Listed below are 17 crystals that contain caesium together with their Young's modulus, volume per atom, formation energy and Poisson's ratio. These values were obtained from calculations with PET-MAD-S 1.6 performed in UPET.

| crystal | structure | Young's modulus (GPa) | volume per atom (Å³) | formation energy (eV/atom) | Poisson's ratio |
|---|---|---|---|---|---|
| CsBr | P6_3/mmc | 8.0 | 60.3 | −2.075 | 0.343 |
| CsRbSnI6 | F-43m | 11.1 | 44.2 | −1.206 | 0.322 |
| Cs4Au4I3Br9 | Amm2 | 14.2 | 36.6 | −1.120 | 0.342 |
| CsPbI3 | Pnma | 17.1 | 46.1 | −1.363 | 0.283 |
| CsTlCl2 | P-3m1 | 17.5 | 37.6 | −1.703 | 0.331 |
| CsRbPdCl6 | F-43m | 17.9 | 29.1 | −1.447 | 0.250 |
| Cs2PtCl5F | I4mm | 18.4 | 29.5 | −1.669 | 0.247 |
| Cs3KCl4 | Pm-3m | 19.0 | 40.5 | −2.226 | 0.288 |
| CsAsTe2 | P4/mbm | 19.1 | 39.7 | −0.362 | 0.308 |
| Cs2PtClF5 | I4mm | 20.3 | 22.0 | −2.259 | 0.280 |
| Cs3RbBr4 | Im-3m | 23.6 | 39.4 | −2.114 | 0.215 |
| Cs2LiGaH6 | P-3m1 | 29.1 | 16.3 | −0.230 | 0.231 |
| CsRb2KZr2F12 | P3m1 | 35.4 | 17.5 | −3.702 | 0.287 |
| CsPbF3 | cubic perovskite | 44.5 | 22.5 | −2.724 | 0.329 |
| CsYCdN2 | P-4m2 | 51.0 | 24.9 | −0.494 | 0.292 |
| CsLuF4 | R-3m | 69.0 | 17.7 | −3.915 | 0.304 |
| CsKMg2F6 | Fm-3m | 115.2 | 13.8 | −3.521 | 0.217 |

The Young's modulus ranged from 8.0 GPa for CsBr to 115.2 GPa for CsKMg2F6. Crystals with a larger volume per atom generally had a lower Young's modulus. A comparison of Cs3KCl4 and Cs4Au4I3Br9 gave a contrary result: Cs3KCl4 had a larger volume per atom (40.5 Å³, against 36.6 Å³ for Cs4Au4I3Br9), but its Young's modulus was higher (19.0 GPa, against 14.2 GPa). For the rest of the table the mean Young's modulus was 25.8 GPa, whereas for the 3 crystals that contain potassium it was 56.5 GPa.

The calculations gave no indication of whether every crystal considered could be synthesized. Some were known only as hypothetical structures.